### Calculated mean nearest-neighbour distance, band gap and surface energy of films that contain nitrogen

This table covers 19 films that contain nitrogen. The columns give mean nearest-neighbour distance, band gap and surface energy, calculated with r2SCAN+rVV10 in the unnamed plane-wave code.

| crystal | crystal structure | film | mean nearest-neighbour distance (Å) | band gap (eV) | surface energy (J/m²) |
|---|---|---|---|---|---|
| KCSN(010) | Pbcm | 13.1 Å | 1.71 | 4.6 | 0.303 |
| Si2N2O(110) | Cmc2_1 | 9.4 Å | 1.65 | 4.2 | 2.168 |
| MgCN2(11-20) | P6_3/mmc | 4.9 Å | 1.43 | 3.2 | 1.034 |
| NaGe2N3(110) | Cmc2_1 | 15.1 Å | 1.90 | 2.6 | 1.418 |
| ZrZnN2(11-20) | P3m1 | 9.8 Å | 1.97 | 2.5 | 1.823 |
| Al2PN(11-20) | P3m1 | 5.2 Å | 1.96 | 1.8 | 0.927 |
| ScN(110) | zinc blende | 6.8 Å | 2.03 | 1.8 | 1.880 |
| Al3GaP2N2(11-20) | P3m1 | 7.0 Å | 2.01 | 1.8 | 0.697 |
| Y2ScGaN4(11-20) | R3m | 6.6 Å | 2.08 | 1.5 | 2.100 |
| YSc2In2N5(010) | Imm2 | 6.9 Å | 2.27 | 1.2 | 1.290 |
| SiGeN2O(010) | Cm | 4.5 Å | 1.67 | 1.2 | 2.393 |
| LaY4N5(11-20) | R-3m | 3.5 Å | 2.17 | 1.0 | 1.688 |
| ScInN2(110) | P4/mmm | 9.1 Å | 2.22 | 0.4 | 1.331 |
| MgSc2N(10-10) | P6_3/mmc | 5.5 Å | 2.36 | 0.0 | 1.495 |
| ZrHfTiN3(010) | Imm2 | 4.5 Å | 2.14 | 0.0 | 1.836 |
| V8N(100) | P4_2/mnm | 4.3 Å | 2.15 | 0.0 | 3.231 |
| RuWN(100) | P4/nmm | 7.0 Å | 2.18 | 0.0 | 3.217 |
| WMoN2(11-20) | P3m1 | 8.7 Å | 1.98 | 0.0 | 1.627 |
| NbN(11-20) | WC type | 8.8 Å | 2.15 | 0.0 | 3.538 |

MgSc2N(10-10) has the largest mean nearest-neighbour distance in the table, 2.36 Å. The smallest mean nearest-neighbour distance belongs to MgCN2(11-20), with 1.43 Å. Where the band gap is larger, the mean nearest-neighbour distance is mostly smaller. YSc2In2N5(010) does not follow this. Its band gap is larger than that of ZrHfTiN3(010), 1.2 eV against 0.0 eV. Yet its mean nearest-neighbour distance is larger: 2.27 Å against 2.14 Å. LaY4N5(11-20) and WMoN2(11-20) form a further exception. LaY4N5(11-20) has the larger band gap (1.0 eV, with 0.0 eV for WMoN2(11-20)). Its mean nearest-neighbour distance is nevertheless larger (2.17 Å, with 1.98 Å for WMoN2(11-20)).